## Calculated mean nearest-neighbour distance and energy above the bulk for single layers

Below you'll find mean nearest-neighbour distance and energy above the bulk for 8 single layers. These are calculated values (MACE-MPA-0+D3(BJ), run in MACE).

| crystal | mean nearest-neighbour distance (Å) | energy above the bulk (J/m²) |
|---|---|---|
| Li4I2O | 2.2224 | 0.504 |
| Hf2TiS6 | 2.4761 | 0.398 |
| Ga4TeSe3 | 2.4862 | 0.316 |
| ZrPtSe2S2 | 2.4885 | 0.583 |
| ZrTiSn2S8 | 2.5016 | 0.465 |
| MoSe2 | 2.5354 | 0.487 |
| W2Mo2TeSe7 | 2.5445 | 0.487 |
| HfSeS | 2.5856 | 0.431 |

- ZrPtSe2S2 has the highest energy above the bulk in the table (0.583 J/m²), and Ga4TeSe3 has the lowest energy above the bulk (0.316 J/m²).
- In this set, knowing the mean nearest-neighbour distance doesn't tell you much about the energy above the bulk.
- A similar mean nearest-neighbour distance doesn't mean a similar energy above the bulk here. ZrPtSe2S2 and ZrTiSn2S8 have 2.4885 Å and 2.5016 Å, but 0.583 J/m² and 0.465 J/m².